The table below gives the distance to the site's neighbours and change in volume per atom of 20 point defects in crystals that contain ruthenium. All values were obtained from PBE calculations carried out in the unnamed plane-wave code.

```
crystal       crystal structure                                                                defect  mean distance to neighbours (Å)  change in volume (%)
LuRuB4                     Pbam                                                               6.25% C                           1.7417                 −0.72
Ba3LiRu2O9             P6_3/mmc                                            Mo-doped, cell of 30 atoms                           1.9544                  0.79
FeRuBi2O6                    R3                                            Pt-doped, cell of 40 atoms                           2.0633                  0.74
Ru2O3                      C2/c                                                               16.7% F                           2.2281                  4.23
Ba2TiRuO6                P4/mmm                                            Bi-doped, cell of 40 atoms                           2.2335                  5.72
RuS2                       Pnnm                                            Mn-doped, cell of 24 atoms                           2.3080                 −0.86
RuP2                       Pnnm                                            Rh-doped, cell of 24 atoms                           2.3926                  0.21
Co2Ni2Ru                   R-3m                                                              12.5% Mn                           2.5708                  0.71
Al2NiRu                 Heusler                                            Pt-doped, cell of 32 atoms                           2.6107                  1.08
Ta3Ru5B2                 P4/mbm                                            Ti-doped, cell of 40 atoms                           2.6200                 −0.58
PtRu11                     Pmm2                                                              9.09% Fe                           2.6755                 −1.17
RuSb2                      Pnnm                                            Cu-doped, cell of 24 atoms                           2.7006                  0.98
CoIrRu2                    P3m1                                                              5.56% Au                           2.7192                  0.69
RhRu5                      Pmm2                                                                25% Ag                           2.7298                  0.93
PtRu5                     P-6m2  Ag-doped, +1.5% biaxial strain in the (0001) plane, cell of 24 atoms                           2.7541                  0.60
ZrRu                  CsCl type                                             W-doped, cell of 32 atoms                           2.7650                 −1.01
Al5Cu3Ru2                P4/mmm                                            Sn-doped, cell of 40 atoms                           2.8320                  1.35
Sr2HfRuO6                  C2/m                                            Ag-doped, cell of 40 atoms                           2.9078                 −0.70
Ti3Ta3Cu2Ru4              P-3m1                                                              8.33% Sc                           2.9198                  0.50
MgRuSn4                  I4/mcm                                            Zn-doped, cell of 24 atoms                           2.9617                 −0.71
```

No clear relationship between the distance to the site's neighbours and the change in volume per atom is apparent in this table. The 5 crystals that contain oxygen have a mean distance to the site's neighbours of 2.2774 Å, compared with 2.6201 Å for the remainder. Values of the distance to the site's neighbours range from 1.7417 Å for LuRuB4 with 6.25% C to 2.9617 Å for Zn-doped MgRuSn4.